In this example, VASP 6.6.1 and r2SCAN+rVV10 were used to calculate the band gap and effective hole mass for 10 crystals of space group P-3m1, and the results are collected in the table below. Whether all of these crystals can be made is not something these calculations show. Some of them exist only on paper.

```
crystal    band gap (eV)  hole mass (mₑ)
LaAl2BiO6            2.5            1.93
LaYAl2O6             4.1            1.76
CdH2O2               2.2            1.14
Ce2TiO6              1.3            1.03
In2Ge2S5             0.5            0.64
Sc2Ge2Se5            1.0            0.49
Ge2Bi2Se5            0.6            0.24
GeAs4Te6S            0.4            0.23
GeBi4Te6S            0.6            0.20
Ge2Bi2Te5            0.8            0.13
```

Among these crystals, LaYAl2O6 has the largest band gap (4.1 eV). The smallest value, 0.4 eV, is found for GeAs4Te6S. One trend stands out: when the effective hole mass is larger, the band gap is in most cases larger too. Looking closely, In2Ge2S5 and Ge2Bi2Te5 do not fit the pattern. The effective hole mass is 0.64 mₑ for In2Ge2S5 and 0.13 mₑ for Ge2Bi2Te5, while the band gap is 0.5 eV for In2Ge2S5 and 0.8 eV for Ge2Bi2Te5, so the band gap of In2Ge2S5 is smaller. On average, the band gap is 0.7 eV for the 6 crystals that contain germanium and 2.5 eV for the remaining ones.